For each of 7 point defects in crystals that contain iron, the maximum gap near the Fermi level and maximum atomic spin moment given in the table were obtained from HSE06 calculations carried out with VASP. All structures were first relaxed using r2SCAN, and the present calculations were performed on these relaxed structures.

| crystal | crystal structure | defect | max. gap near the Fermi level (eV) | max. spin moment of an atom (μB) |
|---|---|---|---|---|
| LiLa2FeO6 | R-3 | Fe vacancy, cell of 39 atoms | 1.895 | 2.79 |
| GaFe2AgTe4 | I-42m | Cu-doped, cell of 32 atoms | 1.428 | 3.48 |
| CaFeSeO | Pnma | Fe interstitial, cell of 33 atoms | 0.999 | 3.54 |
| BiFeO3 | R3c | Bi-on-Fe antisite, cell of 30 atoms | 2.079 | 4.13 |
| Fe2Se3O9 | P6_3/m | O interstitial, cell of 29 atoms | 2.824 | 4.22 |
| Ba2NbFeO6 | Fm-3m | Ta-doped, cell of 40 atoms | 2.682 | 4.24 |
| FeF3 | R-3c | O-doped, cell of 32 atoms | 2.193 | 4.41 |

On the whole, a larger maximum atomic spin moment is accompanied by a larger maximum gap near the Fermi level. The Fe interstitial in CaFeSeO and the Fe vacancy in LiLa2FeO6 go against this tendency. The Fe interstitial in CaFeSeO has the larger maximum atomic spin moment of the two (3.54 μB against 2.79 μB). Yet its maximum gap near the Fermi level is smaller: 0.999 eV against 1.895 eV. The largest maximum gap near the Fermi level in the table belongs to the O interstitial in Fe2Se3O9, with 2.824 eV. At the other end of the range lies the Fe interstitial in CaFeSeO, with 0.999 eV.